Here are the calculated effective electron mass and Poisson's ratio for 11 crystals of space group P3m1, obtained with PBE+D3(BJ) in the unnamed plane-wave code.

\begin{tabular}{lrr}
\hline
crystal & electron mass (mₑ) & Poisson's ratio \\
\hline
AlGaTe2 & 0.347 & 0.2358 \\
GaIn3Se3S & 0.086 & 0.2636 \\
Al3Ga5Se8 & 0.498 & 0.2459 \\
ZrSnSe2S2 & 0.434 & 0.2475 \\
Sn3SeS5 & 0.368 & 0.2373 \\
GaIn3Se4 & 0.074 & 0.2681 \\
Ga3InTeSe3 & 0.080 & 0.2511 \\
SnSeS & 0.315 & 0.2542 \\
W2Mo2TeSe6S & 0.704 & 0.1959 \\
W2Mo2TeSe7 & 0.683 & 0.1946 \\
Hf4SeS7 & 0.512 & 0.2084 \\
\hline
\end{tabular}

The Poisson's ratio is highest for GaIn3Se4 (0.2681) and lowest for W2Mo2TeSe7 (0.1946). In most cases, the crystal with the larger effective electron mass has the lower Poisson's ratio. Compare Al3Ga5Se8 with AlGaTe2: effective electron mass 0.498 mₑ against 0.347 mₑ, Poisson's ratio 0.2459 against 0.2358. The effective electron mass of Al3Ga5Se8 is larger, and still its Poisson's ratio is higher. For the 3 crystals that contain indium, the Poisson's ratio averages 0.2609. The remaining crystals average 0.2274.